For 9 crystals that contain oxygen, the band gap and effective electron mass were calculated with revPBE using GPAW 26.7.0, and the table gives the results. Structures come from a prior relaxation with LDA. revPBE usually gives band gaps below the measured values.

| crystal | band gap (eV) | electron mass (mₑ) |
|---|---|---|
| BaSrZnMoO6 (R-3m) | 2.075 | 1.54 |
| LuAlO3 (R32) | 4.397 | 0.43 |
| BaSrZnMoO6 (F-43m) | 2.090 | 1.55 |
| HfSiN2O (Cc) | 4.005 | 2.38 |
| AlInO3 (R32) | 2.834 | 0.28 |
| ZrSiN2O (Cc) | 3.505 | 2.15 |
| ScAlO3 (R32) | 4.560 | 1.89 |
| AlGaO3 (R32) | 4.455 | 0.33 |
| BaTiO3 (cubic perovskite) | 1.891 | 0.58 |

Of all entries, HfSiN2O reaches the largest effective electron mass (2.38 mₑ) and AlInO3 the smallest (0.28 mₑ). No clear link between the band gap and the effective electron mass appears in these data. For the rest of the table the mean effective electron mass is 1.64 mₑ, compared with 0.73 mₑ for the 4 crystals that contain aluminium.